## Calculated substitution energy, change in volume per atom and distance to the site's neighbours of point defects in crystals that contain calcium

This table gives substitution energy, change in volume per atom and distance to the site's neighbours for 7 point defects in crystals that contain calcium. They were computed in SevenNet 0.13.0 at the SevenNet-l3i5 level.

| crystal | crystal structure | defect | substitution energy (eV) | change in volume (%) | mean distance to neighbours (Å) |
|---|---|---|---|---|---|
| CaSnO3 | cubic perovskite | Sc-doped, cell of 40 atoms | 1.522 | -0.18 | 2.7658 |
| CaGaGe | P6_3/mmc | As-doped, cell of 36 atoms | -0.431 | 0.18 | 2.5958 |
| CaCuP | P6_3/mmc | Au-doped, cell of 24 atoms | -0.005 | 2.12 | 2.4744 |
| CaNiH3 | cubic perovskite | Mg-doped, cell of 35 atoms | 1.407 | -2.00 | 2.4330 |
| CaH2CClO3 | C2/m | Mg-doped, cell of 32 atoms | 2.063 | -3.28 | 2.3794 |
| CaF2 | fluorite | O-doped, cell of 48 atoms | 4.000 | 0.83 | 2.3767 |
| BaCaTi2O6 | Amm2 | N-doped, cell of 30 atoms | 4.895 | 0.02 | 1.8866 |

The largest distance to the site's neighbours in the table belongs to Sc-doped CaSnO3, at 2.7658 Å, and the smallest to N-doped BaCaTi2O6, at 1.8866 Å. The distance to the site's neighbours and the substitution energy tend to move in opposite directions: a larger distance to the site's neighbours usually goes with a lower substitution energy. Sc-doped CaSnO3 and Au-doped CaCuP go against this tendency. The distance to the site's neighbours of Sc-doped CaSnO3 is larger (2.7658 Å against 2.4744 Å), yet its substitution energy is higher: 1.522 eV against -0.005 eV.